So far I have finished 11 films with (10-10) faces. The table shows their maximum atomic spin moment and density of states near the Fermi level, all calculated with r2SCAN in the unnamed plane-wave code. I did not relax the structures in this step. They come from an earlier relaxation with PBE.

```
crystal	crystal structure	film	max. spin moment of an atom (μB)	DOS within 0.2 eV of the Fermi level (states/eV per atom)
Ti3ZnAg2Ge3(10-10)	–	12 Å, Zn at the surface	0.7	0.5
Ti3TlAg2Ge3(10-10)	–	12 Å, Tl at the surface	0.9	0.5
Ti3Ag2PdGe3(10-10)	–	12 Å, Pd at the surface	0.9	0.5
Ni(10-10)	hcp	17.2 Å	0.9	1.5
NiCu3Pt2(10-10)	P-3m1	4.7 Å	0.9	0.8
TiAgGe(10-10)	–	12 Å, Ag at the surface	1.0	0.4
NiPd5(10-10)	P-3m1	9.6 Å	1.2	1.0
CoRh(10-10)	R-3m	3.8 Å	2.3	1.0
CrSb(10-10)	NiAs type	7.0 Å	3.3	0.3
Mn3Ga2InNi6(10-10)	P-3m1	10.8 Å	4.0	0.6
Mn3CdTe4(10-10)	P-3m1	3.7 Å	4.3	0.5
```

The values of density of states near the Fermi level do not follow the maximum atomic spin moment in any obvious way. For the 4 entries that contain nickel, I get a mean density of states near the Fermi level of 1.0 states/eV per atom. The other crystals give a mean of 0.5 states/eV per atom.